The following table reports the longitudinal speed of sound, Young's modulus and lattice thermal conductivity at 300 K of 8 crystals of space group C2/m. All values were computed at the PET-OMat-S level with UPET 0.3.1.

```
crystal,longitudinal speed of sound (km/s),Young's modulus (GPa),lattice thermal conductivity at 300 K (W/(m K))
SiGePb,3.6,56,5.6
GaIn2Cu3O6,5.5,121,11.9
ScIn2Cu3O6,5.7,119,11.4
AlIn2Cu3O6,5.9,143,13.2
Si4Sn,6.3,111,33.6
YSc2In2N5,6.9,241,6.3
Si4Ge,7.3,139,51.1
Sc2AlIn2N5,7.4,274,4.5
```

Of all entries, Si4Ge shows the highest lattice thermal conductivity at 300 K, 51.1 W/(m K), and Sc2AlIn2N5 the lowest, 4.5 W/(m K). Within this set, the lattice thermal conductivity at 300 K does not vary in any consistent way with the Young's modulus. The 5 crystals that contain indium have a mean lattice thermal conductivity at 300 K of 9.5 W/(m K), compared with 30.1 W/(m K) for the remainder.